The table below lists the minimum direct gap and volume per atom of 12 crystals that contain nitrogen, all calculated with PBE+D4 in VASP.

| crystal | minimum direct gap (eV) | volume per atom (Å³) |
|---|---|---|
| Ba2ZnN2 (I4/mmm) | 0.52 | 22.21 |
| Ba2BeN2 (I4/mmm) | 0.85 | 20.11 |
| Sr2HN (R-3m) | 1.79 | 19.49 |
| Li6Br3N (Fm-3m) | 2.40 | 17.64 |
| Cu6Br3N (Fm-3m) | 0.61 | 16.86 |
| AlIn2N3 (Cmc2_1) | 0.69 | 13.69 |
| Ga3InN4 (P3m1) | 0.68 | 12.43 |
| AlBN2 (P-3m1) | 2.02 | 12.01 |
| GaAlN2 (Pmc2_1) | 3.06 | 10.88 |
| AlN (wurtzite) | 4.26 | 10.38 |
| Li3N (P6_3/mmc) | 2.21 | 8.47 |
| Si3N4 (Fd-3m) | 3.45 | 8.27 |

As a rule, though not without exceptions, a larger minimum direct gap goes together with a smaller volume per atom in this table. A case that runs against it is Ba2BeN2, whose minimum direct gap of 0.85 eV exceeds the 0.61 eV of Cu6Br3N, while its volume per atom of 20.11 Å³ is larger than the value for Cu6Br3N, 16.86 Å³. Likewise, Sr2HN has a larger minimum direct gap than Ga3InN4 (1.79 eV versus 0.68 eV), but its volume per atom is larger, with 19.49 Å³ for Sr2HN compared with 12.43 Å³ for Ga3InN4. The volume per atom is largest for Ba2ZnN2, at 22.21 Å³, and smallest for Si3N4, at 8.27 Å³.